## Films with (100) faces that contain oxygen: minimum direct gap and electron affinity

Here we compare 16 films with (100) faces that contain oxygen. We calculate their minimum direct gap and electron affinity with LDA, using VASP. Before these calculations, we relax the crystal structures with r2SCAN.

| crystal | crystal structure | film | minimum direct gap (eV) | electron affinity (eV) |
|---|---|---|---|---|
| ZnSn2O3(100) | C2/m | 4.4 Å | 0.89 | 4.09 |
| MgBi2O6(100) | P4_2/mnm | 9.7 Å | 0.57 | 7.47 |
| HfSnO4(100) | Cmmm | 10.2 Å | 1.17 | 6.47 |
| ThSiO4(100) | I4_1/amd | 10.7 Å | 4.49 | 2.90 |
| SiO2(100) | rutile | 10.5 Å | 4.70 | 4.18 |
| Sr2TiSnO6(100) | I4/m | 11.2 Å | 2.68 | 3.92 |
| Sr2ZrTiO6(100) | I4/m | 11.2 Å | 2.93 | 3.51 |
| ScTaO4(100) | I-4m2 | 5.9 Å | 2.35 | 4.47 |
| SrCaTi2O6(100) | I-42m | 10.8 Å | 2.49 | 4.09 |
| YClO(100) | P4/nmm | 9.7 Å | 4.49 | 2.02 |
| CaSO4(100) | Cmcm | 3.5 Å | 5.11 | 2.34 |
| CO2(100) | P4_12_12 | 4.0 Å | 4.68 | 3.63 |
| TiGeO4(100) | P-42_1m | 6.8 Å | 2.27 | 6.03 |
| ThSeO(100) | P4/nmm | 4.0 Å | 2.81 | 3.58 |
| NbVBi2O8(100) | I-4m2 | 11.1 Å | 2.57 | 5.08 |
| YOF(100) | P4/nmm | 7.6 Å | 4.40 | 1.67 |

On the whole, the crystals with the larger electron affinity have the smaller minimum direct gap. The tendency fails for SiO2(100) against Sr2ZrTiO6(100): the electron affinity of SiO2(100) is larger (4.18 eV versus 3.51 eV), and still its minimum direct gap is larger (4.70 eV versus 2.93 eV).

The trend fails for NbVBi2O8(100) and ZnSn2O3(100) too. Here NbVBi2O8(100) carries the larger electron affinity (5.08 eV against 4.09 eV), while the minimum direct gap of NbVBi2O8(100), 2.57 eV, is larger than the 0.89 eV of ZnSn2O3(100). The electron affinity ranges from 1.67 eV for YOF(100) to 7.47 eV for MgBi2O6(100).